### Computed formation energy and effective hole mass for a set of crystals of space group C2/m

The following table reports calculated formation energy and effective hole mass for 14 crystals of space group C2/m. The calculations were made with PBEsol, and the unnamed code was used throughout.

| crystal | formation energy (eV/atom) | hole mass (mₑ) |
|---|---|---|
| LuYO3 | -3.5731 | 0.89 |
| Mg2Nb2O7 | -2.7378 | 1.54 |
| Li3AlGa2O6 | -2.2900 | 1.54 |
| Cs2NbW2SbO12 | -2.2368 | 1.75 |
| Si3CO8 | -1.8859 | 1.48 |
| Sc4InN5 | -1.5953 | 0.52 |
| Sc2Al3GaN6 | -1.3328 | 0.52 |
| Sc3Al2InN6 | -1.3135 | 0.29 |
| Mg6Se5S | -1.2967 | 0.37 |
| Mg2TaN3 | -1.2092 | 0.50 |
| Na2In3AgS6 | -0.7483 | 0.46 |
| Cd5PbS6 | -0.5643 | 0.45 |
| MgSn2Pb3Te6 | -0.4124 | 0.13 |
| Na7Ag2P3 | -0.1595 | 1.08 |

The values of formation energy lie between -3.5731 eV/atom, found for LuYO3, and -0.1595 eV/atom, found for Na7Ag2P3. As a rule, the formation energy and the effective hole mass move in opposite directions in this table, although individual crystals may depart from this.

An exception is found in Na7Ag2P3 and Sc3Al2InN6. The formation energy of Na7Ag2P3 is higher (-0.1595 eV/atom against -1.3135 eV/atom), but its effective hole mass, at 1.08 mₑ, is larger than that of Sc3Al2InN6, at 0.29 mₑ. Averaged over the 5 crystals that contain oxygen, the formation energy amounts to -2.5447 eV/atom. For the others, the average is -0.9591 eV/atom.